### On the maximum atomic spin moment and gap between filled and empty levels of point defects in crystals that contain oxygen

r2SCANh calculations in VASP give the maximum atomic spin moment and gap between filled and empty levels shown below for 10 point defects in crystals that contain oxygen. Structures were relaxed beforehand with PBE.

| crystal | crystal structure | defect | max. spin moment of an atom (μB) | gap between filled and empty levels (eV) |
|---|---|---|---|---|
| LiO | P6_3/mmc | Li interstitial, cell of 33 atoms | 0.4 | 2.715 |
| LuBi2ClO4 | P4/mmm | 25% Ti | 0.8 | 1.613 |
| TiSiO4 | C2 | 12.5% F | 0.5 | 1.116 |
| ZrHf2TiO8 | Pmm2 | 12.5% N | 0.5 | 1.091 |
| NaLaSeO | R3m | As-doped, cell of 52 atoms | 0.3 | 1.003 |
| ZrTiPb2O6 | Pmm2 | 8.33% N | 0.5 | 0.831 |
| CeO2 | fluorite | 25% N | 0.6 | 0.163 |
| Ba2ScTaO6 | Amm2 | 8.33% P | 0.4 | 0.096 |
| MgZnO2 | R-3m | N-doped, cell of 28 atoms | 0.4 | 0.000 |
| SnO2 | P4_2/mnm | Sn vacancy, cell of 23 atoms | 0.6 | 0.000 |

No clear link between the maximum atomic spin moment and the gap between filled and empty levels appears here.